### Crystals that contain magnesium: band gap and effective electron mass

The following table gives the band gap and effective electron mass of 15 crystals that contain magnesium, as calculated with mBJ in VASP 6.6.1. The crystal structures had been relaxed beforehand with HSE06. The mean atomic mass required no calculation of the crystal and was obtained from the formula alone.

| crystal | structure | mean atomic mass (u) | band gap (eV) | electron mass (mₑ) |
|---|---|---|---|---|
| MgZnC2N4 | P2/m | 21.2 | 3.644 | 0.7 |
| MgZnC2N4 | I2_12_12_1 | 21.2 | 5.547 | 0.9 |
| MgZn3C4N8 | R-3m | 23.8 | 3.623 | 0.7 |
| Mg3BeGe4P8 | C2 | 38.8 | 1.831 | 0.3 |
| Mg5HgO6 | P-6m2 | 34.8 | 0.896 | 0.3 |
| Mg4GaInAg2S8 | Amm2 | 47.1 | 3.013 | 0.3 |
| MgAg2SnSe4 | I-42m | 84.3 | 0.971 | 0.2 |
| MgCN2 | I-42d | 16.1 | 6.204 | 0.8 |
| MgCN2 | R-3m | 16.1 | 5.168 | 1.0 |
| MgWN2 | P6_3/mmc | 59.0 | 1.318 | 0.5 |
| Mg3ZnSe4 | P-43m | 56.8 | 3.545 | 0.3 |
| Mg3ZnC4N8 | R-3m | 18.6 | 4.071 | 0.7 |
| MgS | P3m1 | 28.2 | 5.060 | 0.3 |
| MgVO2 | C2/m | 26.8 | 2.414 | 1.6 |
| MgBe3Ge4P8 | C2 | 36.9 | 1.732 | 0.6 |

The effective electron mass was largest for MgVO2, at 1.6 mₑ, and smallest for MgAg2SnSe4, at 0.2 mₑ. On the whole, the mean atomic mass decreased as the effective electron mass increased, so that crystals with a larger effective electron mass mostly had a lower mean atomic mass. An exception to this tendency was MgVO2: its effective electron mass was larger than that of Mg3ZnC4N8 (1.6 mₑ against 0.7 mₑ), yet its mean atomic mass was higher (26.8 u against 18.6 u).